Band gaps of crystals that contain germanium

Listed here are 7 crystals that contain germanium together with their band gaps. The calculations used QSGW as implemented in VASP. Geometries come from a prior relaxation with HSE06. Mean atomic masses come straight from the formulas, not from the calculations.

\begin{tabular}{lrrr}
\hline
crystal & structure & mean atomic mass (u) & band gap (eV) \\
\hline
Ge3PbTe4 & R3m & 117 & 0.92 \\
GeC & zinc blende & 42 & 2.54 \\
TiGeO3 & cubic perovskite & 34 & 3.41 \\
GeSiO3 & cubic perovskite & 30 & 4.00 \\
GeO2 & I-42d & 35 & 8.58 \\
GeCO4 & I-4 & 25 & 9.34 \\
SiGeO4 & I-4 & 27 & 9.77 \\
\hline
\end{tabular}

- Crystals with a larger band gap mostly have a lower mean atomic mass.
- Compare GeO2 with TiGeO3. GeO2 has the larger band gap, 8.58 eV against 3.41 eV, and still its mean atomic mass of 35 u is higher than the 34 u of TiGeO3.
- SiGeO4 and Ge3PbTe4 mark the two ends of the range in band gap, with 9.77 eV and 0.92 eV.